Table of electron affinity, surface energy, mean nearest-neighbour distance and ionisation energy for a set of films with (001) faces

We ran r2SCAN calculations in VASP 6.6.1 for 6 films with (001) faces. The table gives the resulting electron affinity, surface energy, mean nearest-neighbour distance and ionisation energy for each of them.

| crystal | crystal structure | film | electron affinity (eV) | surface energy (J/m²) | mean nearest-neighbour distance (Å) | ionisation energy (eV) |
|---|---|---|---|---|---|---|
| YbTe(001) | rock salt | 9.3 Å | 2.783 | 0.4 | 3.10 | 4.8 |
| TlCl(001) | rock salt | 12.7 Å | 2.323 | 0.1 | 2.96 | 5.8 |
| InCl(001) | Cmcm | 9.0 Å | 3.235 | 0.1 | 2.80 | 5.4 |
| InN(001) | rock salt | 18.6 Å | 4.284 | 1.0 | 2.32 | 4.3 |
| LiScO2(001) | P4_12_12 | 8.2 Å | 1.317 | 1.4 | 1.92 | 5.2 |
| ScBN2(001) | C2/m | 4.9 Å | 4.499 | 0.6 | 1.66 | 4.6 |

On the whole, the electron affinity and the ionisation energy run against each other: where the electron affinity is larger, the ionisation energy tends to be lower. Not every crystal fits, though. TlCl(001) has an electron affinity of 2.323 eV against 1.317 eV for LiScO2(001), but its ionisation energy, at 5.8 eV, is higher than the 5.2 eV of LiScO2(001). Among these crystals, TlCl(001) has the highest ionisation energy, at 5.8 eV, while InN(001) has the lowest ionisation energy, at 4.3 eV.